### Crystals of space group P2_1/m: band gap and effective electron mass

The table below gives calculated band gap and effective electron mass for 7 crystals of space group P2_1/m, obtained with GLLB-SC as implemented in GPAW 26.7.0. All structures were relaxed with r2SCAN in an earlier step, and were not relaxed again for these calculations. Please note that the mean atomic mass is fixed by the formula alone and is not one of the calculated quantities.

```
crystal,band gap (eV),mean atomic mass (u),electron mass (mₑ)
TaVO5,3.015,44.6,3.4
Y2O3,5.861,45.2,1.0
Ag2CO3,1.359,46.0,0.7
Ba2HI2F,6.115,91.4,0.6
Si2PbN4,2.088,45.6,0.4
ZrHfSe4,1.380,97.6,0.4
Ag3SnP7,0.979,59.9,0.3
```

There is a broad tendency for a larger effective electron mass to go with a lower mean atomic mass. One counter-example is Ba2HI2F, whose effective electron mass of 0.6 mₑ is larger than the 0.4 mₑ of Si2PbN4. Even so, its mean atomic mass is higher, at 91.4 u compared with 45.6 u. Of the crystals listed, Ag3SnP7 has the smallest effective electron mass (0.3 mₑ) and TaVO5 the largest (3.4 mₑ).